# Sheets that contain tin compared by ionisation energy, band gap and electron affinity

The table lists the ionisation energy, band gap and electron affinity of 15 sheets that contain tin. All values were calculated with r2SCAN in VASP. All calculations start from structures that had been relaxed with PBEsol.

```
crystal	ionisation energy (eV)	band gap (eV)	electron affinity (eV)
TiSn2S6	6.68	0.885	5.79
HfSnS4	6.86	0.676	6.18
SnPbSeS	4.25	1.389	2.86
CdSnP2S6	5.73	2.084	3.65
HfSn3Se3S5	6.49	0.742	5.75
Sn2TeSe	4.01	0.675	3.34
Hf3SnS8	6.79	0.494	6.29
Sn3Se2S4	6.44	1.291	5.15
PtSnSe4	5.74	1.065	4.67
ZrSnS4	6.85	0.607	6.24
SnSe	4.26	1.018	3.24
ZrHfSn2S8	6.85	0.611	6.24
TiSnS4	6.64	0.325	6.31
SnO	5.69	2.859	2.83
GeSnSb4Te4Se4	4.94	0.342	4.59
```

A larger electron affinity usually goes with a higher ionisation energy here. This is a tendency, not a strict rule. TiSnS4 and HfSnS4 do not fit the tendency. The electron affinity is 6.31 eV for TiSnS4 and 6.18 eV for HfSnS4. The ionisation energy is 6.64 eV for TiSnS4 and 6.86 eV for HfSnS4, so the ionisation energy of TiSnS4 is lower. SnPbSeS and SnO have nearly the same electron affinity, at 2.86 eV and 2.83 eV. Their ionisation energy differs clearly, at 4.25 eV and 5.69 eV.